Computed density and volume per atom of crystals of space group Im-3m

Using VASP 6.6.1 with r2SCAN, we computed the density and volume per atom of 13 crystals of space group Im-3m. The results are listed in the table. The mean atomic mass followed from the formula and was therefore not one of the calculated results.

```
crystal       density (g/cm³)  mean atomic mass (u)  volume per atom (Å³)
Cs4CdPb3Br12              4.6                   111                39.823
Mg4AuRh3                  8.2                    75                15.188
Ca3Cu8                    5.7                    57                16.770
TeS3                      4.5                    56                20.732
In4Pt                     8.6                   131                25.172
In7Pd3                    8.7                   112                21.536
Ca3Ag8                    6.7                    89                22.158
Mg4Au3Rh                  9.9                    99                16.620
Y3AlF12                   2.9                    33                18.378
Ca3Au8                   11.4                   154                22.420
Al4Ni3Ag                  6.4                    49                12.784
YAl4Ni3                   5.2                    47                14.877
LiZn3Ag4                  8.6                    79                15.377
```

At the top end, the volume per atom of Cs4CdPb3Br12 was 39.823 Å³. At the bottom end was Al4Ni3Ag, with a volume per atom of 12.784 Å³. Crystals with a higher mean atomic mass tended to have a larger volume per atom as well. The trend was broken by Mg4AuRh3 and Y3AlF12: although the mean atomic mass of Mg4AuRh3 (75 u) was higher than that of Y3AlF12 (33 u), its volume per atom (15.188 Å³) was smaller than that of Y3AlF12 (18.378 Å³).